The following values of the density of states near the Fermi level, maximum atomic spin moment and degree of spin polarisation near the Fermi level refer to 9 crystals of space group P4/mmm and were obtained from WC calculations performed with GPAW. Relaxation of the crystal structures had been carried out beforehand with PBE.

| crystal | DOS within 0.2 eV of the Fermi level (states/eV per atom) | max. spin moment of an atom (μB) | degree of spin polarisation (%) |
|---|---|---|---|
| TaFePb2O6 | 0.3 | 3.410 | 51 |
| Mn2FeNi | 1.0 | 3.369 | 35 |
| TaFeSn2O6 | 0.3 | 3.309 | 47 |
| Fe2PdPt | 0.7 | 2.887 | 51 |
| FeNi | 0.6 | 2.615 | 41 |
| MnFe2Ni3 | 1.1 | 2.591 | 15 |
| CoPt | 1.2 | 1.891 | 64 |
| CaMgV2P4 | 0.8 | 1.066 | 69 |
| KLaRu2Se6 | 1.1 | 0.549 | 6 |

- For most pairs of crystals in the table, the one with the higher density of states near the Fermi level has the smaller maximum atomic spin moment.
- Mn2FeNi and FeNi illustrate that the relation is not strict: Mn2FeNi has the higher density of states near the Fermi level of the two (1.0 states/eV per atom against 0.6 states/eV per atom), yet the larger maximum atomic spin moment (3.369 μB against 2.615 μB).
- Another case of this kind concerns MnFe2Ni3 and CaMgV2P4. The density of states near the Fermi level of MnFe2Ni3 is higher, at 1.1 states/eV per atom as opposed to 0.8 states/eV per atom, while its maximum atomic spin moment is larger, with 2.591 μB for MnFe2Ni3 and 1.066 μB for CaMgV2P4.
- Of the crystals listed, 6 contain iron. Their density of states near the Fermi level averages 0.7 states/eV per atom, while the remaining crystals average 1.0 states/eV per atom.